Crystals that contain sodium: calculated band gaps

Using Quantum ESPRESSO with PBE, we calculated the band gaps of 11 crystals that contain sodium, and the results are collected in the table. Structures used here were relaxed beforehand with PBEsol. Unlike the other columns, the mean atomic mass comes directly from the formula, not from calculation.

```
crystal             band gap (eV)  mean atomic mass (u)
NaLiNb2O6 (R3)               3.19                    31
NaAlSi (P4/nmm)              0.00                    26
NaSnP (P6_3mc)               0.63                    58
NaLaPb2O6 (P4/mmm)           0.00                    67
NaMnAs (P4/nmm)              0.28                    51
Na9SbP2 (Immm)               0.59                    33
NaSbTe2 (R-3m)               0.72                   100
NaLi2CuS2 (P-6m2)            0.54                    27
Na2TlBC2 (P-6m2)             0.00                    48
NaCuSi (P6_3/mmc)            0.00                    38
NaAlGe (P4/nmm)              0.00                    41
```

In this set, knowing the mean atomic mass of a crystal says little about its band gap.